**Computed surface energy and mean nearest-neighbour distance of films with (110) faces that contain oxygen**

We calculated the surface energy and mean nearest-neighbour distance of 16 films with (110) faces that contain oxygen with PET-OMAD-S, using UPET 0.3.1, and collected the results in the table below.

| crystal | crystal structure | film | surface energy (J/m²) | mean nearest-neighbour distance (Å) |
|---|---|---|---|---|
| ScPO4(110) | I4_1/amd | 9.4 Å | 0.885 | 1.6456 |
| GeO2(110) | rutile | 12.5 Å | 1.016 | 1.8484 |
| YVO4(110) | I4_1/amd | 7.5 Å | 0.818 | 1.8008 |
| HfTiO4(110) | Pmc2_1 | 3.6 Å | 0.459 | 1.8663 |
| CaCrO4(110) | I4_1/amd | 7.8 Å | 0.464 | 1.7556 |
| TaAlO4(110) | I4_1md | 9.2 Å | 1.268 | 1.8693 |
| Zn2GeO4(110) | I-42d | 10.1 Å | 0.948 | 1.7948 |
| LiCuO(110) | I4/mmm | 18.1 Å | 0.417 | 1.8689 |
| MgO(110) | rock salt | 6.0 Å | 2.288 | 2.0090 |
| TaBO4(110) | I4_1/amd | 4.4 Å | 1.692 | 1.5836 |
| ZnBeO2(110) | I-42d | 9.1 Å | 1.254 | 1.6852 |
| MgZnO2(110) | P4/mmm | 10.6 Å | 0.808 | 2.1097 |
| ZnO(110) | rock salt | 15.1 Å | 1.564 | 2.0766 |
| Ba2CaMoO6(110) | Fm-3m | 5.9 Å | 0.895 | 2.0905 |
| CdO(110) | rock salt | 6.7 Å | 1.296 | 2.2409 |
| TiSnO4(110) | I4_1md | 9.5 Å | 1.005 | 1.9046 |

The surface energy and the mean nearest-neighbour distance appear unrelated in this table, at least in any clear way. ScPO4(110) and Ba2CaMoO6(110) have nearly the same surface energy (0.885 J/m² and 0.895 J/m²), but clearly different mean nearest-neighbour distances: 1.6456 Å for ScPO4(110) and 2.0905 Å for Ba2CaMoO6(110). Looking at the surface energy, MgO(110) comes out on top with 2.288 J/m², and LiCuO(110) comes last with 0.417 J/m².